Point defects in crystals that contain bismuth, calculated change in volume per atom and density of states near the Fermi level

The change in volume per atom and density of states near the Fermi level shown here for 6 point defects in crystals that contain bismuth are calculated values. SIESTA 5.4.2 was used, with PBEsol as the method.

| crystal | crystal structure | defect | change in volume (%) | DOS within 0.4 eV of the Fermi level (states/eV per atom) |
|---|---|---|---|---|
| Ga2InBi3 | P3m1 | 25% Sn | 5.002 | 0.2 |
| BaPd2BiSb | Pmm2 | 12.5% Au | 0.868 | 0.5 |
| NaYBi | I4/mmm | 25% Mg | 0.550 | 0.6 |
| PtBi2 | P31m | 16.7% Pb | −0.646 | 0.4 |
| PtBiTe | P2_13 | 12.5% W | −1.111 | 0.5 |
| La2BiO2 | I4/mmm | 25% Lu | −4.746 | 0.1 |

For NaYBi with 25% Mg, a density of states near the Fermi level of 0.6 states/eV per atom is calculated, which is the highest in the table. The lowest density of states near the Fermi level is that of La2BiO2 with 25% Lu, 0.1 states/eV per atom. In this table, change in volume per atom and density of states near the Fermi level do not appear to be related in any clear way.